Crystals that contain tin and their calculated longitudinal speed of sound, Young's modulus and minimum direct gap

The table below lists the longitudinal speed of sound, Young's modulus and minimum direct gap of 13 crystals that contain tin. All values were calculated with PBEsol in VASP 6.6.1.

```
crystal,structure,longitudinal speed of sound (km/s),Young's modulus (GPa),minimum direct gap (eV)
HfSnS4,I-4,2.181,17,1.6
SnPb4Te3S2,R-3m,3.376,73,0.2
BaSnS2,R-3m,4.310,67,1.3
Mg2SnSe3,Immm,4.603,84,0.9
TiSnPb2O6,Fm-3m,5.231,133,2.6
HfSnO4,Pmn2_1,6.428,252,2.3
Hf2GeSnO8,Immm,6.590,263,2.0
Hf2GeSnO8,Cmm2,6.642,271,2.5
HfTiSn2O8,P-1,6.960,250,2.0
Si7Sn,Pmm2,7.173,133,0.3
TiSnO3,cubic perovskite,7.241,239,1.0
Mg4SnN4,P-43m,7.628,194,0.8
Si2GeSnO8,Pm,8.828,359,2.3
```

As a rule, where the longitudinal speed of sound is higher, the Young's modulus is higher too. Si7Sn and HfSnO4 go against this tendency: Si7Sn has the higher longitudinal speed of sound (7.173 km/s against 6.428 km/s), yet its Young's modulus is lower, 133 GPa against 252 GPa. Averaged over the 3 crystals that contain sulfur, the longitudinal speed of sound is 3.289 km/s, and over the remaining ones it is 6.732 km/s.

These results say nothing about whether every crystal listed can be made. Some are known only from calculations.